For 10 point defects in crystals that contain oxygen I calculated the defect formation energy and maximum shift of a host atom with LDA in GPAW. The results are in the table that follows.

| crystal | crystal structure | defect | defect formation energy (eV) | max. shift of a host atom (Å) |
|---|---|---|---|---|
| Si3GeO8 | C2 | Si vacancy (site 2 of 2), cell of 23 atoms | 15.58 | 0.7 |
| SiGeO4 | P2_1 | O vacancy (site 4 of 4), cell of 23 atoms | 4.18 | 0.5 |
| Cs4WSeO6 | P3 | Cs vacancy (site 4 of 4), cell of 35 atoms | 3.19 | 0.3 |
| Ge4SN4O | Cm | Ge vacancy (4-fold site), cell of 29 atoms | 10.58 | 0.2 |
| TiNbO4 | Cmmm | Ti vacancy, cell of 23 atoms | 5.04 | 0.2 |
| Ba3SrTa2O9 | P-3m1 | O vacancy (6-fold site), cell of 29 atoms | 6.63 | 0.2 |
| BaSrTi2O6 | Cm | O vacancy (site 3 of 4), cell of 29 atoms | 5.60 | 0.1 |
| ZrNbO4 | P-4m2 | Nb-on-Zr antisite, cell of 24 atoms | 3.25 | 0.1 |
| KLaTi2O6 | P4/mmm | K vacancy, cell of 39 atoms | 4.63 | 0.0 |
| Mg2ZnO3 | P-3m1 | O vacancy (next to 6 Mg), +1.2% biaxial strain in the (0001) plane, cell of 23 atoms | 7.27 | 0.0 |

There is no consistent pattern linking maximum shift of a host atom to defect formation energy among these entries. Averaged over the 3 crystals that contain germanium, the maximum shift of a host atom is 0.5 Å, against 0.1 Å for the rest.

All defects here are neutral. Their energies refer to atoms exchanged with the pure elements.